The table lists work function and density of states near the Fermi level for 9 films that contain zirconium, calculated with HSE06 in the unnamed plane-wave code. The geometries of the crystals come from an earlier relaxation with r2SCAN.

| crystal | crystal structure | film | work function (eV) | DOS within 0.2 eV of the Fermi level (states/eV per atom) |
|---|---|---|---|---|
| ZrO(10-11) | P-62m | 10.4 Å | 3.10 | 0.14 |
| ZrB2(10-11) | P6/mmm | 6.5 Å | 4.01 | 0.23 |
| ZrCoBC(100) | P4/nmm | 8.4 Å | 4.27 | 0.24 |
| YZrN2(10-10) | R-3m | 9.5 Å | 3.77 | 0.25 |
| ZrHfSn(10-10) | P-62m | 13.3 Å | 3.84 | 0.53 |
| Zr2S(11-20) | CdI2 type | 7.0 Å | 3.29 | 0.57 |
| Zr4AgAu(101) | P4/mmm | 12.5 Å | 3.14 | 0.57 |
| Zr2TaGe2(100) | P4/mbm | 6.9 Å | 3.78 | 0.62 |
| Zr2WSi2(100) | P4/mbm | 10.0 Å | 3.93 | 0.64 |

In density of states near the Fermi level, the table spans from ZrO(10-11), at 0.14 states/eV per atom, up to Zr2WSi2(100), at 0.64 states/eV per atom. Sorting the crystals by work function does not bring any clear order into their densities of states near the Fermi level. For ZrO(10-11) and Zr4AgAu(101), the work function is nearly equal (3.10 eV against 3.14 eV), whereas the density of states near the Fermi level differs markedly (0.14 states/eV per atom against 0.57 states/eV per atom).